All values in this table were calculated with PBEsol, using GPAW. It covers the band gap, volume per atom, density and effective hole mass of 8 crystals of space group P31m.

| crystal | band gap (eV) | volume per atom (Å³) | density (g/cm³) | hole mass (mₑ) |
|---|---|---|---|---|
| K4Au6S5 | 2.0 | 27.50 | 6.03 | 1.88 |
| Tl4Au6S5 | 0.7 | 25.41 | 9.41 | 0.89 |
| Al5BN6 | 4.4 | 9.66 | 3.29 | 0.70 |
| Si5SnC6 | 2.3 | 11.17 | 4.10 | 0.66 |
| Si5GeSn3C9 | 0.7 | 12.33 | 5.07 | 0.47 |
| AlGa5N6 | 2.1 | 11.61 | 5.48 | 0.45 |
| Mg5ZnTe6 | 2.1 | 32.37 | 4.07 | 0.40 |
| ZnCd5Te6 | 0.8 | 32.76 | 5.88 | 0.17 |

The highest density in the table belonged to Tl4Au6S5, at 9.41 g/cm³, and the lowest to Al5BN6, at 3.29 g/cm³. In most cases, the crystals with the higher density showed the smaller band gap. Against the tendency, K4Au6S5 shows a higher density than Si5GeSn3C9 (6.03 g/cm³ vs. 5.07 g/cm³), while its band gap is larger (2.0 eV vs. 0.7 eV).